## Results for crystals with the rock-salt structure: lattice parameter a and density

The table lists the lattice parameter a and density of 11 crystals with the rock-salt structure, calculated with PBEsol+D3(BJ)+ATM in GPAW. Values of mean atomic mass follow from each formula and are not outputs of the calculations.

```
crystal  a (Å)  mean atomic mass (u)  density (g/cm³)
HfC      4.590                    95             13.1
ZrC      4.635                    52              6.9
CoO      4.252                    37              6.5
ZrS      5.112                    62              6.1
AgCl     5.391                    72              6.1
SrO      5.091                    52              5.2
MgSe     5.386                    52              4.4
CaO      4.736                    28              3.5
KBr      6.428                    60              3.0
KF       5.201                    29              2.7
NaCl     5.513                    29              2.3
```

The density generally runs against the lattice parameter a: a larger lattice parameter a mostly comes with a lower density. The tendency does not hold for AgCl and CaO. With 5.391 Å against 4.736 Å, AgCl leads in lattice parameter a, while its density of 6.1 g/cm³ is higher than the 3.5 g/cm³ of CaO. With 4.590 Å and 4.635 Å, the lattice parameter a of HfC and ZrC is almost equal. Their density differs clearly, 13.1 g/cm³ for HfC and 6.9 g/cm³ for ZrC.